**Table of volume per atom, density and band gap for crystals of two elements**

For 12 crystals of two elements, I calculated the volume per atom, density and band gap with HSE06 in the unnamed code, and the results are in the table below. The average atomic mass column needs no calculation beyond the formula itself.

```
crystal,structure,volume per atom (Å³),density (g/cm³),band gap (eV),mean atomic mass (u)
GeSe,rock salt,22.2,5.7,0.1,75.80
SnS,zinc blende,34.0,3.7,0.5,75.38
PbS,rock salt,26.6,7.5,0.9,119.63
GaN,zinc blende,11.4,6.1,3.0,41.87
CsH,rock salt,32.4,3.4,3.3,66.96
MgTe,zinc blende,33.8,3.7,3.3,75.95
ZnS,zinc blende,20.0,4.0,3.3,48.72
RbH,rock salt,27.5,2.6,3.9,43.24
RbBr,rock salt,42.7,3.2,5.4,82.69
KCl,zinc blende,43.1,1.4,6.0,37.27
KCl,CsCl type,27.7,2.2,6.2,37.27
SiO2,P6_422,13.7,2.4,7.5,20.03
```

Broadly speaking, a crystal with a larger band gap has a lower density, but the pattern is not strict. PbS doesn't follow this. Its band gap is larger than that of GeSe (0.9 eV against 0.1 eV), yet its density, 7.5 g/cm³, is higher than the 5.7 g/cm³ of GeSe.

Comparing GaN with SnS also breaks the pattern. With 3.0 eV, GaN has the larger band gap of the two (against 0.5 eV for SnS), while its density of 6.1 g/cm³ is higher than the 3.7 g/cm³ of SnS. Averaged over the 3 crystals that contain sulfur, the density comes to 5.1 g/cm³. For the rest it is 3.4 g/cm³.